Calculated maximum shift of a host atom and outward shift of the neighbours of point defects in crystals that contain arsenic

The table lists the maximum shift of a host atom and outward shift of the neighbours of 13 point defects in crystals that contain arsenic, calculated with GFN1-xTB in tblite 0.8.0.

| crystal | crystal structure | defect | max. shift of a host atom (Å) | mean outward shift of neighbours (Å) |
|---|---|---|---|---|
| AlGa2As2P | P3m1 | As-on-Ga antisite (next to 4 As), cell of 24 atoms | 0.338 | 0.2 |
| Al2Ga4As3P3 | Pm | Ga-on-Al antisite (site 2 of 2), cell of 24 atoms | 0.074 | 0.1 |
| Al3AsP2 | P3m1 | P-on-Al antisite (next to 4 P), cell of 24 atoms | 0.089 | 0.0 |
| Al2AsP | R3m | P-on-As antisite, cell of 64 atoms | 0.055 | -0.1 |
| Al2InAs2P | P3m1 | P-on-As antisite (next to 4 Al), cell of 54 atoms | 0.078 | -0.1 |
| Ga3AlAs4 | P3m1 | Al-on-Ga antisite (site 2 of 3), cell of 32 atoms | 0.070 | -0.1 |
| AlGa2As3 | Imm2 | Al-on-Ga antisite, cell of 30 atoms | 0.070 | -0.1 |
| B12BiSb2As3P6 | Pm | B vacancy (site 4 of 9), cell of 23 atoms | 0.283 | -0.2 |
| B3AsP2 | I-4m2 | B vacancy (next to 2 As and 2 P), cell of 29 atoms | 0.233 | -0.2 |
| GaAlAs2 | Cm | As vacancy (site 6 of 6), cell of 35 atoms | 0.595 | -0.3 |
| InAs | Imm2 | In vacancy, +2.25% biaxial strain in the (110) plane, cell of 31 atoms | 0.858 | -0.3 |
| Ga2In3As2P3 | R3m | As vacancy (next to 1 Ga and 3 In), cell of 29 atoms | 0.558 | -0.4 |
| Al5Ga2As7 | C2 | As vacancy (site 2 of 4), cell of 27 atoms | 0.909 | -0.5 |

Where the outward shift of the neighbours was larger, the maximum shift of a host atom was usually smaller. The As-on-Ga antisite in AlGa2As2P (outward shift of the neighbours 0.2 Å, maximum shift of a host atom 0.338 Å) and the P-on-As antisite in Al2AsP (outward shift of the neighbours -0.1 Å, maximum shift of a host atom 0.055 Å) did not fit: the crystal with the larger outward shift of the neighbours had the larger maximum shift of a host atom. Averaged over the 9 crystals that contain aluminium, the outward shift of the neighbours was -0.1 Å, against -0.3 Å for the rest.